# Calculated density and volume per atom of crystals of space group I4/mmm that contain tungsten

This table holds calculated density and volume per atom for 13 crystals of space group I4/mmm that contain tungsten. The calculations were done in the unnamed code at the PBE level. One column, the mean atomic mass, comes from the formula rather than from the calculations.

| crystal | density (g/cm³) | mean atomic mass (u) | volume per atom (Å³) |
|---|---|---|---|
| W | 18.51 | 184 | 16.5 |
| W2N | 17.47 | 127 | 12.1 |
| W3C | 16.76 | 141 | 14.0 |
| W2Mo | 16.02 | 155 | 16.0 |
| CdW2 | 14.96 | 160 | 17.8 |
| TiW2 | 14.27 | 139 | 16.1 |
| Zr2W5B | 13.87 | 139 | 16.6 |
| Al2W3 | 12.82 | 121 | 15.7 |
| WMo3 | 12.08 | 118 | 16.2 |
| W2MoGe6 | 10.76 | 100 | 15.4 |
| WS | 8.85 | 108 | 20.3 |
| Ti2WSi4 | 6.58 | 56 | 14.1 |
| Ca3W | 4.50 | 76 | 28.0 |

Crystals with a higher density mostly have a higher mean atomic mass as well. The tendency does not hold for W2N and CdW2. With 17.47 g/cm³ against 14.96 g/cm³, W2N has the higher density, but with 127 u against 160 u, its mean atomic mass is lower. CdW2 has the heavier atoms and still the lower density. The volume per atom explains this fully: 17.8 Å³ for CdW2, against 12.1 Å³ for W2N. With density given by mean atomic mass over volume per atom, the volume difference wins. No crystal in the table exceeds the density of W, which is 18.51 g/cm³, and none falls below that of Ca3W, which is 4.50 g/cm³.

As a rule, PBE overestimates volumes slightly compared with measurement, so the densities it gives are slightly too low.